Calculated band gap and electron affinity of films with (110) faces

We calculate the band gap and electron affinity of 13 films with (110) faces with MS2, using GPAW, and collect the results in the table below. Before these calculations, we relax the crystal structures with PBEsol.

| crystal | crystal structure | film | band gap (eV) | electron affinity (eV) |
|---|---|---|---|---|
| ZnCdTe2(110) | I-42d | 11.1 Å | 1.74 | 3.583 |
| Ga2SbAs(110) | – | 8 Å, Sb at the surface | 0.55 | 4.008 |
| CsLi2Cl3(110) | Cmcm | 14.6 Å | 6.10 | 1.089 |
| GaAs(110) | zinc blende | 22.0 Å | 0.99 | 4.103 |
| InN(110) | – | 11 Å, In at the surface | 0.48 | 4.821 |
| LiAgCl2(110) | P4/mmm | 8.0 Å | 1.68 | 3.223 |
| GeS2(110) | I-42d | 9.8 Å | 2.36 | 4.521 |
| Cs2SiF6(110) | Fm-3m | 6.3 Å | 7.00 | 1.049 |
| GaCuSe2(110) | I-42d | 5.9 Å | 0.67 | 4.708 |
| KNaLi2Te2(110) | Pmma | 9.3 Å | 2.53 | 1.880 |
| GaP(110) | zinc blende | 11.5 Å | 1.32 | 4.264 |
| Al2Ga5N7(110) | – | 11 Å, Al at the surface | 1.85 | 3.698 |
| GaN(110) | zinc blende | 11.1 Å | 1.75 | 4.149 |

In most cases a larger band gap comes with a smaller electron affinity. A comparison of GeS2(110) and Ga2SbAs(110) runs against this tendency. GeS2(110) has the larger band gap of the two (2.36 eV against 0.55 eV), while its electron affinity (4.521 eV) is larger than that of Ga2SbAs(110) (4.008 eV).

The 3 crystals that contain lithium have a mean electron affinity of 2.064 eV, and the others have one of 3.890 eV. The electron affinity spans from 1.049 eV for Cs2SiF6(110) to 4.821 eV for InN(110).